Crystals of space group Cmm2 and their net spin moment per atom and volume per atom

For 10 crystals of space group Cmm2, the net spin moment per atom and volume per atom were calculated with PBE, using the unnamed code, and the results are collected in the following table.

```
crystal      net moment per atom (μB)  volume per atom (Å³)
TaIr2RuO8                       0.069                  11.2
HfTi2VO8                        0.083                  11.1
HfTi2NbO8                       0.078                  11.6
ZrFe3Mo3Sn6                     0.586                  18.5
ZrFe3Mo3Si6                     0.493                  14.4
ZrFe3Mo3Ge6                     0.541                  15.5
VIr2RuO8                        0.055                  10.6
NbIr2RuO8                       0.048                  11.2
HfTi2WO8                        0.157                  11.5
HfTi2MoO8                       0.167                  11.4
```

A tendency can be seen in the table: a larger volume per atom mostly comes with a larger net spin moment per atom. An exception is HfTi2NbO8. Its volume per atom of 11.6 Å³ exceeds the 11.4 Å³ of HfTi2MoO8, but its net spin moment per atom, 0.078 μB, is smaller than that of HfTi2MoO8, 0.167 μB. Of the crystals in the table, 7 contain oxygen. Their mean volume per atom is 11.2 Å³, and that of the others 16.1 Å³. Along ZrFe3Mo3Si6 14.4 Å³, ZrFe3Mo3Ge6 15.5 Å³, ZrFe3Mo3Sn6 18.5 Å³, where one element descends its group, the volume per atom rises steadily. The largest volume per atom is found for ZrFe3Mo3Sn6 and the smallest for VIr2RuO8.